For 12 crystals that contain palladium, we calculated the volume per atom and density with revPBE, using SIESTA 5.4.2. The results are collected in the table. Unlike the other columns, the mean atomic mass comes straight from the formula and not from the calculations. With revPBE, calculated volumes tend to be slightly larger than measured ones, which makes the densities slightly too low.

<table>
<tr><th>crystal</th><th>structure</th><th>mean atomic mass (u)</th><th>volume per atom (Å³)</th><th>density (g/cm³)</th></tr>
<tr><td>CuPdSn8</td><td>C222</td><td>111.96</td><td>25.77</td><td>7.21</td></tr>
<tr><td>CdPd</td><td>WC type</td><td>109.41</td><td>18.37</td><td>9.89</td></tr>
<tr><td>In4CuPd</td><td>I422</td><td>104.87</td><td>21.63</td><td>8.05</td></tr>
<tr><td>In8CoCuPd2</td><td>P422</td><td>104.49</td><td>21.20</td><td>8.18</td></tr>
<tr><td>PdPt2RuSi4</td><td>Pm</td><td>88.75</td><td>15.13</td><td>9.74</td></tr>
<tr><td>MgPd3</td><td>Cu3Au type</td><td>85.89</td><td>16.03</td><td>8.90</td></tr>
<tr><td>LiY3Zn2Pd2</td><td>R-3m</td><td>77.16</td><td>23.25</td><td>5.51</td></tr>
<tr><td>Al2CdPd</td><td>Heusler</td><td>68.20</td><td>17.28</td><td>6.55</td></tr>
<tr><td>SrYPd4C4</td><td>F222</td><td>65.03</td><td>15.17</td><td>7.12</td></tr>
<tr><td>Co3PdSi2Ge2</td><td>Pm</td><td>60.58</td><td>13.62</td><td>7.39</td></tr>
<tr><td>ZnAl2Pd</td><td>Heusler</td><td>56.44</td><td>15.33</td><td>6.11</td></tr>
<tr><td>LiAl2Pd</td><td>Heusler</td><td>41.83</td><td>14.56</td><td>4.77</td></tr>
</table>

Crystals with a higher mean atomic mass tend to have a higher density as well. Not every pair fits. Take CuPdSn8 (mean atomic mass 111.96 u, density 7.21 g/cm³) and PdPt2RuSi4 (mean atomic mass 88.75 u, density 9.74 g/cm³): CuPdSn8 has the higher mean atomic mass, yet its density is lower. Because density equals the mean atomic mass divided by the volume per atom, CuPdSn8 can be less dense than PdPt2RuSi4 despite its heavier atoms. Its volume per atom is 25.77 Å³, against 15.13 Å³ for PdPt2RuSi4. If you split the table into the 3 crystals that contain aluminium and the rest, the mean density is 5.81 g/cm³ for the first group and 8.00 g/cm³ for the second.